Below are the mean nearest-neighbour distance and work function of 17 sheets that contain niobium. All values were calculated with LDA using VASP 6.6.1.

```
crystal,form,mean nearest-neighbour distance (Å),work function (eV)
NbSnS4,single layer,2.4800,5.859
NbWTe4,single layer,2.7170,5.188
TaNbSe2S2,single layer,2.4858,5.197
Nb3I8,single layer,2.7777,4.403
NbWS4,single layer,2.4008,6.115
NbW2S6,single layer,2.3941,5.993
Nb2SeS3,single layer,2.4651,6.222
NbVS4,single layer,2.3525,6.233
NbO2,2 layers,2.0523,7.389
Nb4TeSe4S3,single layer,2.5125,5.153
Nb3Br8,single layer,2.5860,4.541
NbWTe2S2,single layer,2.5076,5.167
NbVO4,single layer,1.9343,7.679
NbVSe4,single layer,2.4843,5.722
Nb2CS2,single layer,2.3125,5.733
NbIN,single layer,2.3237,3.899
NbVTe4,single layer,2.6919,5.215
```

- Crystals with a larger mean nearest-neighbour distance mostly have a smaller work function.
- Not every pair follows this. For NbVTe4, the mean nearest-neighbour distance is larger than for NbIN (2.6919 Å against 2.3237 Å), but the work function is larger (5.215 eV against 3.899 eV).
- A further exception is Nb2SeS3: its mean nearest-neighbour distance of 2.4651 Å is larger than the 2.3125 Å of Nb2CS2, yet its work function, 6.222 eV, is larger than that of Nb2CS2 (5.733 eV).
- Mean nearest-neighbour distance ranges from 1.9343 Å for NbVO4 to 2.7777 Å for Nb3I8.
- Close in mean nearest-neighbour distance (2.3125 Å and 2.3237 Å), Nb2CS2 and NbIN are clearly apart in work function (5.733 eV and 3.899 eV).